### Results for films with (10-10) faces: ionisation energy, band gap and electron affinity

This table gives the ionisation energy, band gap and electron affinity for 15 films with (10-10) faces. The values come from calculations with r2SCAN, done in GPAW. The structures used here come from an earlier relaxation with PBEsol.

| crystal | crystal structure | film | ionisation energy (eV) | band gap (eV) | electron affinity (eV) |
|---|---|---|---|---|---|
| Li2HfF6(10-10) | P-31m | 4.3 Å | 9.14 | 8.3 | 0.84 |
| ZnS(10-10) | wurtzite | 13.1 Å | 6.22 | 2.8 | 3.38 |
| AlP(10-10) | wurtzite | 16.7 Å | 5.96 | 2.2 | 3.81 |
| GaN(10-10) | wurtzite | 8.3 Å | 5.93 | 2.1 | 3.82 |
| Zn2TeSe(10-10) | – | 7 Å, Se at the surface | 5.93 | 2.4 | 3.52 |
| CdSe(10-10) | – | 11 Å, Se at the surface | 5.91 | 1.6 | 4.35 |
| AlN(10-10) | wurtzite | 16.2 Å | 5.86 | 3.3 | 2.57 |
| Sr2MgH5I(10-10) | – | 9 Å, I at the surface | 5.45 | 2.6 | 2.86 |
| ZnTe(10-10) | – | 7 Å, Te at the surface | 5.40 | 2.3 | 3.15 |
| Cd3TeSe2(10-10) | – | 11 Å, Te at the surface | 5.28 | 1.1 | 4.17 |
| SiC(10-10) | P6_3mc | 10.7 Å, H-capped | 5.21 | 3.0 | 2.22 |
| BP(10-10) | wurtzite | 13.8 Å | 5.08 | 0.6 | 4.45 |
| AlGaCu2O4(10-10) | P-3m1 | 5.0 Å | 4.97 | 1.3 | 3.69 |
| Sn(10-10) | P6_3/mmc | 11.9 Å, H-capped | 4.56 | 0.6 | 3.97 |
| Li3N(10-10) | P6/mmm | 9.4 Å | 2.87 | 1.2 | 1.69 |

Most crystals with a larger electron affinity have a smaller band gap. The rule is not strict. The tendency fails for Zn2TeSe(10-10) and Li3N(10-10). Of the two, Zn2TeSe(10-10) has the larger electron affinity, with 3.52 eV against 1.69 eV. But the band gap of Zn2TeSe(10-10) is larger: 2.4 eV against 1.2 eV.